Notes on lattice parameter a and elastic constant C11 of crystals with the rock-salt structure

This table holds the lattice parameter a and elastic constant C11 of 11 crystals with the rock-salt structure, calculated with optB86b-vdW in VASP.

| crystal | a (Å) | C11 (GPa) |
|---|---|---|
| SnBi | 6.3161 | 123 |
| YBi | 6.2801 | 143 |
| PbS | 5.9528 | 149 |
| YSb | 6.1606 | 159 |
| YAs | 5.7906 | 197 |
| YP | 5.6402 | 217 |
| ZrGe | 5.4624 | 277 |
| MgO | 4.2211 | 301 |
| YN | 4.8788 | 343 |
| ScN | 4.4924 | 422 |
| AlN | 4.0565 | 447 |

Sorting by lattice parameter a roughly reverses the order by elastic constant C11, since larger lattice parameters a tend to come with lower elastic constants C11. One pair that does not fit is YSb (lattice parameter a 6.1606 Å, elastic constant C11 159 GPa) and PbS (lattice parameter a 5.9528 Å, elastic constant C11 149 GPa). The lattice parameter a of YSb is larger, and still its elastic constant C11 is higher. Taking only the 3 crystals that contain nitrogen, I get a mean lattice parameter a of 4.4759 Å, against 5.7280 Å for all other entries. The lattice parameter a grows steadily down the group: YN 4.8788 Å, YP 5.6402 Å, YAs 5.7906 Å, YSb 6.1606 Å, YBi 6.2801 Å.